Formation energy and volume per atom across a set of crystals that contain fluorine

The table below gives the formation energy and volume per atom of 14 crystals that contain fluorine, calculated with PBE+U in VASP 6.6.1.

```
crystal      structure  formation energy (eV/atom)  volume per atom (Å³)
RbMgCrF7          Cmcm                      −3.087                 13.37
MnCuAgF6        P4_2nm                      −2.098                 13.42
Na2CaFeF7         Ima2                      −3.209                 15.46
Cs3Mg2MnF9    P6_3/mmc                      −3.340                 16.55
Na2CaVF7          Imma                      −3.403                 15.18
Cs2RbNi3F9    P6_3/mmc                      −2.619                 15.51
Cr3AgF10        P6_3mc                      −2.551                 15.73
Li6Ti2VF18       P-3m1                      −3.399                 11.13
Cs2CrAgF6        P-3m1                      −2.726                 22.00
SrV2TlF11         I4/m                      −2.987                 14.94
Ba2MnZn2F10       C2/m                      −3.321                 14.68
Li4Mn3O6F         C2/m                      −2.275                  9.32
KHfFeF7           Cmcm                      −3.537                 14.84
Mn3HgOF6        P6_3mc                      −2.413                 12.92
```

Sorting the table by volume per atom does not put the formation energy in any recognisable order. Among the crystals that contain caesium, of which there are 3, the volume per atom averages 18.02 Å³. The rest of the table averages 13.73 Å³. RbMgCrF7 and MnCuAgF6 have nearly the same volume per atom, 13.37 Å³ and 13.42 Å³, but clearly different formation energies: −3.087 eV/atom and −2.098 eV/atom. The largest volume per atom in the table belongs to Cs2CrAgF6, at 22.00 Å³, and the smallest to Li4Mn3O6F, at 9.32 Å³.